**Density and volume per atom for a set of crystals of space group Pnnm**

For 12 crystals of space group Pnnm we tabulate the density and volume per atom. These are computed results, obtained with PBE using the unnamed code. The mean atomic mass in the table is not a calculated result. It follows directly from the chemical formula.

| crystal | density (g/cm³) | mean atomic mass (u) | volume per atom (Å³) |
|---|---|---|---|
| Si | 2.007 | 28 | 23.24 |
| B2P | 2.874 | 18 | 10.13 |
| Ca2Pd | 3.191 | 62 | 32.37 |
| Y2Si | 3.796 | 69 | 30.02 |
| GaC2 | 4.591 | 31 | 11.30 |
| Ga2P | 4.684 | 57 | 20.14 |
| Sr2W | 5.676 | 120 | 35.02 |
| Sn2F | 5.924 | 85 | 23.96 |
| KMo2 | 6.001 | 77 | 21.31 |
| InSb2 | 6.158 | 119 | 32.21 |
| WSi2 | 6.817 | 80 | 19.49 |
| Pd2S | 8.352 | 82 | 16.23 |

The highest density in the table belongs to Pd2S, at 8.352 g/cm³, and the lowest to Si, at 2.007 g/cm³. There is a tendency, rather than a strict rule, for a higher mean atomic mass to accompany a higher density. One case running against this is Sr2W, whose mean atomic mass (120 u) exceeds that of WSi2 (80 u) while its density (5.676 g/cm³) is lower than that of WSi2 (6.817 g/cm³). Sr2W has heavier atoms than WSi2 and is nonetheless the less dense of the two. This is explained fully by the volume per atom, 35.02 Å³ for Sr2W compared with 19.49 Å³ for WSi2, since density is mean atomic mass divided by that volume.